We look at 8 crystals that contain tellurium in this table. The band gaps were calculated with LDA, using FLEUR. The geometry of each crystal was relaxed earlier, using PBEsol. Mean atomic mass comes straight from the chemical formula, not from the calculations.

| crystal | mean atomic mass (u) | band gap (eV) |
|---|---|---|
| Li2Ag2TeSe (P4mm) | 72.7 | 0.21 |
| Pb4TeSe2S (Pmmm) | 143.3 | 0.00 |
| Pb3TeSe2 (Immm) | 151.2 | 0.18 |
| HgSnTeS (P4/mmm) | 119.7 | 0.00 |
| P2TeO2 (I4/mmm) | 44.3 | 0.00 |
| TlBiTe2 (R-3m) | 167.1 | 0.17 |
| ZnCdTe2 (I-42d) | 108.2 | 0.78 |
| CdPb2Te3 (P-3m1) | 151.6 | 0.00 |

There is no clear link between the band gap and the mean atomic mass here. Keep in mind that LDA usually gives band gaps smaller than those measured.